For 19 crystals of three elements, the band gaps were calculated with G0W0@PBE in VASP and collected in the table below. The structures used here had first been relaxed with rev-vdW-DF2. The column of mean atomic mass was derived from the chemical formula alone and was not calculated.

```
crystal    structure  mean atomic mass (u)  band gap (eV)
MgIn2H8        P-3m1                 23.82           5.12
Zr3Se5S         P3m1                 77.84           0.86
InBiS2          P3m1                 96.98           1.74
Pb2Bi2Se5      P-3m1                136.36           0.60
PbSnS2        Pmn2_1                 97.51           1.26
Mg3GeO4           Cm                 26.19           3.35
Zn3H4O5        P-3m1                 23.35           3.50
GeSiO3           R-3                 29.74           4.33
ZnGeO2        Cmc2_1                 42.50           2.19
GeSnO2        Cmc2_1                 55.83           2.01
AlBN2           Pmma                 16.45           3.67
WMo3Se8         Pmm2                 91.95           1.16
MgB2H8         P-3m1                  4.91           7.72
GePbS2        Pmc2_1                 85.99           1.22
WMo3S8          Pmm2                 60.68           1.28
WMo3Te8         Pmm2                124.37           0.97
GeSnO2            Cm                 55.83           2.04
SnPbO2        Cmc2_1                 89.48           1.68
Sn2SeS        P2_1/m                 87.11           0.86
```

In most pairs of crystals, the one with the larger band gap had the lower mean atomic mass. An example that did not follow was InBiS2 against Zr3Se5S. The band gap was 1.74 eV for InBiS2 and 0.86 eV for Zr3Se5S, yet the mean atomic mass of InBiS2 (96.98 u) was higher than that of Zr3Se5S (77.84 u). Along WMo3S8 1.28 eV, WMo3Se8 1.16 eV, WMo3Te8 0.97 eV, one element moved down its group while the others stayed the same, and each step lowered the band gap.